# Fermi velocity and density of states near the Fermi level calculated for crystals that contain selenium

PBEsol+D3(BJ) calculations with GPAW were performed for 7 crystals that contain selenium, and the resulting Fermi velocity and density of states near the Fermi level are given in the table. The geometries used here were obtained from an earlier relaxation with PBEsol. The mean atomic mass is not a calculated result but follows directly from the chemical formula.

```json
[
  {"crystal": "AuBiSe2 (P3m1)", "mean Fermi velocity (×10⁵ m/s)": 4.5, "DOS within 0.2 eV of the Fermi level (states/eV per atom)": 0.26, "mean atomic mass (u)": 140.97},
  {"crystal": "TlAgSe2 (R3m)", "mean Fermi velocity (×10⁵ m/s)": 3.4, "DOS within 0.2 eV of the Fermi level (states/eV per atom)": 0.29, "mean atomic mass (u)": 117.55},
  {"crystal": "InAuSe2 (R-3m)", "mean Fermi velocity (×10⁵ m/s)": 6.4, "DOS within 0.2 eV of the Fermi level (states/eV per atom)": 0.51, "mean atomic mass (u)": 117.43},
  {"crystal": "InAgSe2 (R-3m)", "mean Fermi velocity (×10⁵ m/s)": 4.7, "DOS within 0.2 eV of the Fermi level (states/eV per atom)": 0.37, "mean atomic mass (u)": 95.16},
  {"crystal": "GaInSe2 (P4/mmm)", "mean Fermi velocity (×10⁵ m/s)": 8.4, "DOS within 0.2 eV of the Fermi level (states/eV per atom)": 0.39, "mean atomic mass (u)": 85.62},
  {"crystal": "InCuSe2 (R-3m)", "mean Fermi velocity (×10⁵ m/s)": 4.9, "DOS within 0.2 eV of the Fermi level (states/eV per atom)": 0.50, "mean atomic mass (u)": 84.08},
  {"crystal": "MgPbSeC (R3m)", "mean Fermi velocity (×10⁵ m/s)": 2.7, "DOS within 0.2 eV of the Fermi level (states/eV per atom)": 0.25, "mean atomic mass (u)": 80.62}
]
```

As a general tendency, crystals whose Fermi velocity is higher also have a higher density of states near the Fermi level. One counterexample is found in AuBiSe2, whose Fermi velocity is higher than that of TlAgSe2 (4.5 ×10⁵ m/s against 3.4 ×10⁵ m/s) while its density of states near the Fermi level is lower (0.26 states/eV per atom against 0.29 states/eV per atom). The 4 crystals that contain indium show a mean Fermi velocity of 6.1 ×10⁵ m/s, compared with 3.5 ×10⁵ m/s for the remaining ones. The series InCuSe2 4.9 ×10⁵ m/s, InAgSe2 4.7 ×10⁵ m/s, InAuSe2 6.4 ×10⁵ m/s shows no monotonic behaviour of the Fermi velocity as one element is replaced by the next heavier member of its group.